For 14 crystals that contain gold, the table reports density and volume per atom as obtained from calculations with AM05. These calculations were carried out in SIESTA 5.4.2. Mean atomic masses are fixed by the composition. They do not depend on the calculations.

```
crystal	structure	density (g/cm³)	mean atomic mass (u)	volume per atom (Å³)
MgAu3	Cu3Au type	14.9	153.80	17.2
GaAu5P	P4/mmm	14.7	155.08	17.5
ZnAu	R-3m	14.3	131.18	15.3
Zn3CdAu4	R-3m	14.2	137.05	16.0
CdAu	CsCl type	14.0	154.69	18.3
YTlAu2	Heusler	13.6	171.81	21.0
InNi2Au	P4/mmm	12.6	107.29	14.1
ScAu	CsCl type	10.7	120.96	18.8
Sc2CuAu	P4/mmm	8.2	87.61	17.7
CsKAu2	P4/mmm	6.9	141.49	33.8
CsK3Au4	Im-3m	6.8	129.76	31.6
KAu	CsCl type	6.7	118.03	29.4
Cs2InAuBr6	Fm-3m	5.3	105.70	33.2
Rb3K3Au2O2	P-4m2	4.2	79.96	31.3
```

Where the density is higher, the volume per atom is usually smaller. A counterexample is found in GaAu5P and InNi2Au. With 14.7 g/cm³ against 12.6 g/cm³, GaAu5P has the higher density. With 17.5 Å³ against 14.1 Å³, its volume per atom is still larger than that of InNi2Au. Density equals mean atomic mass divided by volume per atom. For GaAu5P the mean atomic mass is 155.08 u, compared with 107.29 u for InNi2Au. This heavier mass outweighs the larger volume per atom of GaAu5P. GaAu5P is therefore the denser crystal. Crystals that contain potassium number 4 in this table. Their mean density is 6.2 g/cm³, compared with 12.2 g/cm³ for the others. MgAu3 shows the highest density in the table, with 14.9 g/cm³. Rb3K3Au2O2 lies at the other end, with 4.2 g/cm³.